## Calculated net spin moment per atom, mean nearest-neighbour distance and surface energy for films with (001) faces that contain silicon

Calculated net spin moment per atom, mean nearest-neighbour distance and surface energy are given for 7 films with (001) faces that contain silicon. The calculations were done with PBEsol in VASP.

| crystal | crystal structure | film | net moment per atom (μB) | mean nearest-neighbour distance (Å) | surface energy (J/m²) |
|---|---|---|---|---|---|
| Fe2Si(001) | I4/mmm | 17.6 Å | 0.90 | 2.363 | 3.2 |
| CrFeSi2(001) | P2_1 | 9.0 Å | 0.52 | 2.273 | 3.0 |
| FeMoSi2(001) | P2_1 | 14.0 Å | 0.25 | 2.346 | 2.7 |
| Co2Si(001) | Pnma | 13.9 Å | 0.26 | 2.282 | 2.6 |
| MnSi(001) | P2_13 | 8.9 Å | 0.76 | 2.311 | 2.5 |
| CoRuSiGe(001) | P2_1 | 14.1 Å | 0.21 | 2.346 | 2.1 |
| CoRuSi2(001) | P2_1 | 13.7 Å | 0.06 | 2.326 | 2.1 |

In most cases, a larger net spin moment per atom goes with a higher surface energy. Exceptions may occur. One exception is MnSi(001) compared with FeMoSi2(001): MnSi(001) has the larger net spin moment per atom of the two (0.76 μB against 0.25 μB), yet its surface energy is lower (2.5 J/m² against 2.7 J/m²). If only the 3 crystals that contain cobalt are taken, the mean net spin moment per atom is 0.18 μB. For the others, the mean is 0.61 μB.